## The elastic constant C33 and formation energy of crystals of space group P-62m from calculation

I calculated the elastic constant C33 and formation energy of 8 crystals of space group P-62m with MACE-MPA-0, using MACE, and collect the results in the table below.

```
crystal	C33 (GPa)	formation energy (eV/atom)
PdWGe	287.2	0.061
AlNi6Sn2	168.4	-0.189
FeMoB	359.4	-0.336
Ti3Co3Si2Pb	198.2	-0.476
Zr6ZnSb2	128.6	-0.514
Ti3V3Si2Ge	212.3	-0.572
ZrTiGe	192.9	-0.761
Ti3Ir3Si2Ge	264.4	-0.855
```

The elastic constant C33 ranges from 128.6 GPa for Zr6ZnSb2 to 359.4 GPa for FeMoB. Across this set, the elastic constant C33 does not follow the formation energy in any clear way.